**Crystals of the WC type: mean nearest-neighbour distances**

We calculated the mean nearest-neighbour distances of 14 crystals of the WC type with PET-OMat-S, using UPET. The results are shown in the table below. The mean atomic mass in the table comes from the formula of each crystal, not from the calculations.

| crystal | mean atomic mass (u) | mean nearest-neighbour distance (Å) |
|---|---|---|
| SiC | 20.05 | 2.0960 |
| TiC | 29.94 | 2.2125 |
| NbC | 52.46 | 2.2848 |
| HfC | 95.25 | 2.3646 |
| CoPt | 127.01 | 2.6429 |
| CuPt | 129.31 | 2.6784 |
| AgRu | 104.47 | 2.7386 |
| AlAg | 67.43 | 2.8016 |
| TiTe | 87.73 | 2.8042 |
| TiAu | 122.42 | 2.8370 |
| TiAl | 37.42 | 2.8505 |
| MgTi | 36.09 | 2.9111 |
| TiIn | 81.34 | 3.0138 |
| YSc | 66.93 | 3.3822 |

The mean nearest-neighbour distance and the mean atomic mass show no clear connection in these results. For TiTe the mean nearest-neighbour distance is 2.8042 Å, and for TiAl it is 2.8505 Å, which is very close. The mean atomic mass of the two is not close at all: 87.73 u compared with 37.42 u.